Results for crystals that contain nitrogen: minimum direct gaps

We calculated the minimum direct gaps of 11 crystals that contain nitrogen with SCAN in GPAW. The table reports the results. The crystal structures had been relaxed beforehand with a different method, r2SCAN. No calculation enters the mean atomic mass. It is derived from the formula of each crystal.

```
crystal          minimum direct gap (eV)  mean atomic mass (u)
YScAlN3 (Imm2)                      1.56                    34
InSiCN (P3m1)                       1.85                    42
YGa2BN4 (P3m1)                      2.13                    37
GaN (wurtzite)                      2.39                    42
Sc3Al2InN6 (Cm)                     2.64                    32
GaN (rock salt)                     3.14                    42
ScAl2B5N8 (Cm)                      3.21                    17
GaSiCN (P3m1)                       3.35                    31
MgGeN2 (R-3m)                       3.42                    31
Al5BN6 (P3m1)                       4.67                    19
AlSiCN (P3m1)                       4.83                    20
```

At 4.83 eV, the minimum direct gap of AlSiCN is the largest in the table. At the other end stands YScAlN3, with 1.56 eV. On the whole, the crystals with the higher mean atomic mass are those with the smaller minimum direct gap. The tendency does not hold for GaN (wurtzite) and YScAlN3. Although the mean atomic mass is higher for GaN (wurtzite), at 42 u compared with 34 u, its minimum direct gap of 2.39 eV is larger than the 1.56 eV of YScAlN3. A further exception appears when GaN (rock salt) is compared with YGa2BN4. Here GaN (rock salt) shows the higher mean atomic mass (42 u against 37 u). Yet its minimum direct gap of 3.14 eV is larger than the 2.13 eV found for YGa2BN4. The series AlSiCN 4.83 eV, GaSiCN 3.35 eV, InSiCN 1.85 eV replaces one element by its heavier homologues. Each replacement lowers the minimum direct gap.